Crystals that contain antimony: calculated mean nearest-neighbour distance and density

Below are 20 crystals that contain antimony. Their mean nearest-neighbour distance and density come from PBE+D3(BJ) calculations carried out in Quantum ESPRESSO 7.5. The formula alone fixes the mean atomic mass, so this column is not a calculated result.

```
crystal            mean nearest-neighbour distance (Å)  mean atomic mass (u)  density (g/cm³)
SbSeS (C2/m)                                     2.462                  77.6              5.3
SbTe (P6_3/mmc)                                  3.038                 124.7              5.5
BiSbTe2 (P3m1)                                   3.051                 146.5              7.4
SbTe (P-3m1)                                     3.022                 124.7              6.7
BiSbI6 (R3)                                      3.042                 136.5              5.5
Sb3TeSe2 (P-3m1)                                 2.890                 108.5              6.4
Bi2Sb2Te4SeS (Cm)                                2.950                 128.3              7.1
SbCl3 (R-3)                                      2.471                  57.0              3.0
BiSbTe2S (C2/m)                                  2.951                 123.6              7.0
Ba3Sb (Fm-3m)                                    3.706                 133.4              5.7
AlB2Sb3 (P-3m1)                                  2.178                  69.0              5.6
SbBr3 (R-3)                                      2.770                  90.4              4.4
SbAs3 (Pm)                                       2.588                  86.6              6.2
AlB2Sb3 (P-6m2)                                  2.238                  69.0              5.2
SbTe (rock salt)                                 3.116                 124.7              6.8
LiSbSe2 (P4/nmm)                                 2.678                  71.7              5.2
B3SbN4 (Imm2)                                    1.481                  26.3              3.3
GaSb (wurtzite)                                  2.651                  95.7              5.5
BiSbTe2Se (C2/m)                                 2.995                 133.0              7.2
InSb (wurtzite)                                  2.834                 118.3              5.6
```

Of all entries, Ba3Sb has the largest mean nearest-neighbour distance (3.706 Å) and B3SbN4 has the smallest (1.481 Å). Comparing any two crystals, the one with the higher mean atomic mass usually has the larger mean nearest-neighbour distance too. The tendency does not hold for BiSbTe2Se and SbTe (rock salt). Although BiSbTe2Se has the higher mean atomic mass, 133.0 u compared with 124.7 u, its mean nearest-neighbour distance of 2.995 Å is smaller than the 3.116 Å of SbTe (rock salt).